The table below lists the minimum optical phonon frequency, band gap, density and volume per atom of 9 crystals with the half-Heusler structure, which I calculated with optB88-vdW in VASP.

\begin{tabular}{lrrrr}
\hline
crystal & min. optical phonon at Γ (cm⁻¹) & band gap (eV) & density (g/cm³) & volume per atom (Å³) \\
\hline
HfAlCu & 205.5 & 0.000 & 8.334 & 17.868 \\
LiSnBi & 95.1 & 0.000 & 5.737 & 32.285 \\
TiPtSi & 246.7 & 0.899 & 8.760 & 17.125 \\
NbNiSi & 248.1 & 0.000 & 6.538 & 15.213 \\
HfPtSi & 176.5 & 1.273 & 11.738 & 18.940 \\
ZrPtSi & 204.1 & 1.326 & 9.026 & 19.281 \\
HfAlPd & 163.8 & 0.000 & 8.715 & 19.810 \\
TaNiSi & 226.5 & 0.000 & 9.757 & 15.188 \\
HfAlAu & 157.4 & 0.676 & 10.847 & 20.537 \\
\hline
\end{tabular}

Of the crystals in the table, NbNiSi has the highest minimum optical phonon frequency (248.1 cm⁻¹) and LiSnBi the lowest (95.1 cm⁻¹). The minimum optical phonon frequency and the volume per atom mostly move in opposite directions in this table: a higher minimum optical phonon frequency usually goes with a smaller volume per atom. This does not hold for TiPtSi and TaNiSi. Although the minimum optical phonon frequency of TiPtSi is higher (246.7 cm⁻¹ compared with 226.5 cm⁻¹), its volume per atom of 17.125 Å³ is larger than the 15.188 Å³ of TaNiSi. For the series TiPtSi 246.7 cm⁻¹, ZrPtSi 204.1 cm⁻¹, HfPtSi 176.5 cm⁻¹, in which a single element moves down its group, I find a minimum optical phonon frequency that decreases at each step.